Volume per atom and lattice parameter c of crystals of space group P6_3/mcm

This table holds volume per atom and lattice parameter c for 7 crystals of space group P6_3/mcm. The values come from PBE+D3(BJ) calculations in CP2K.

| crystal | volume per atom (Å³) | c (Å) |
|---|---|---|
| Ba3Ge | 56.3 | 7.66 |
| Ba3Si | 55.0 | 7.56 |
| Ba3B | 47.9 | 7.27 |
| La5Pb3 | 34.5 | 6.97 |
| La5Sn3 | 33.8 | 6.92 |
| La5Sb3 | 32.2 | 6.60 |
| La5Ge3 | 30.0 | 6.83 |

The lattice parameter c ranges from 6.60 Å for La5Sb3 to 7.66 Å for Ba3Ge. Where the volume per atom is larger, the lattice parameter c is mostly larger as well. La5Sb3 runs against this: its volume per atom is larger than that of La5Ge3 (32.2 Å³ against 30.0 Å³), but its lattice parameter c is smaller (6.60 Å against 6.83 Å). The lattice parameter c increases at every step of the series La5Ge3 6.83 Å, La5Sn3 6.92 Å, La5Pb3 6.97 Å, where one element moves down a group. Averaged over the 4 crystals that contain lanthanum, the lattice parameter c is 6.83 Å. The remaining crystals average 7.50 Å.